In this experiment 9 crystals of space group C2/m were calculated with rigid-ion Morse in LAMMPS, and their bulk modulus and Poisson's ratio are set out below.

\begin{tabular}{lrr}
\hline
crystal & bulk modulus (GPa) & Poisson's ratio \\
\hline
Mg2Ge3O8 & 160 & 0.337 \\
MgZnSiO4 & 116 & 0.313 \\
Al4SnO8 & 187 & 0.300 \\
Ba4TiSnO8 & 101 & 0.299 \\
Al4GeO8 & 201 & 0.291 \\
Mg5ZnSi2O10 & 148 & 0.291 \\
Ba4ZrSnO8 & 106 & 0.290 \\
Al4SiO8 & 203 & 0.288 \\
BaZr2O5 & 129 & 0.280 \\
\hline
\end{tabular}

Mg2Ge3O8 shows the highest Poisson's ratio in the table (0.337), BaZr2O5 the lowest (0.280). No clear relation between the bulk modulus and the Poisson's ratio appears in this table. Down the group the Poisson's ratio rises at each step: Al4SiO8 0.288, Al4GeO8 0.291, Al4SnO8 0.300. A mean Poisson's ratio of 0.314 is found for the 3 crystals that contain magnesium, and of 0.291 for the rest.